Calculated mean nearest-neighbour distance and energy above the bulk of sheets that contain hafnium

The entries in the table are the mean nearest-neighbour distance and energy above the bulk of 6 sheets that contain hafnium, computed with LDA in GPAW 26.7.0.

| crystal | form | mean nearest-neighbour distance (Å) | energy above the bulk (J/m²) |
|---|---|---|---|
| HfSeS | single layer | 2.551 | 0.21 |
| HfSe2 | 5 layers | 2.635 | 0.27 |
| HfTeSe | 2 layers | 2.697 | 0.25 |
| HfS2 | 2 layers | 2.511 | 0.20 |
| HfO2 | 2 layers | 2.077 | 0.11 |
| HfTe2 | 3 layers | 2.834 | 0.32 |

The highest energy above the bulk in the table belongs to HfTe2 (0.32 J/m²), the lowest to HfO2 (0.11 J/m²). The mean nearest-neighbour distance and the energy above the bulk go roughly hand in hand: a larger mean nearest-neighbour distance usually comes with a higher energy above the bulk. HfTeSe and HfSe2 go against this trend. HfTeSe has the larger mean nearest-neighbour distance of the two (2.697 Å against 2.635 Å), yet its energy above the bulk, 0.25 J/m², is lower than that of HfSe2, 0.27 J/m².